Calculated lattice parameter a, density and Fermi velocity for crystals with the zinc-blende structure

The table below lists lattice parameter a, density and Fermi velocity for 10 crystals with the zinc-blende structure, all calculated with r2SCAN in VASP.

| crystal | a (Å) | density (g/cm³) | mean Fermi velocity (×10⁵ m/s) |
|---|---|---|---|
| PdTe | 5.9947 | 7.22 | 7.56 |
| CuSe | 5.4426 | 5.87 | 5.35 |
| CuS | 5.1645 | 4.61 | 5.02 |
| CoSi | 5.0510 | 4.49 | 6.06 |
| CuO | 4.4692 | 5.92 | 2.87 |
| GdS | 6.2016 | 5.27 | 2.62 |
| NbGe | 5.8259 | 5.56 | 3.29 |
| WN | 4.6472 | 13.09 | 4.99 |
| FeN | 4.2085 | 6.22 | 4.07 |
| CuTe | 5.8402 | 6.37 | 6.33 |

Of all the crystals listed, PdTe has the highest Fermi velocity (7.56 ×10⁵ m/s) and GdS the lowest (2.62 ×10⁵ m/s). We could not find any clear link between Fermi velocity and density in these results.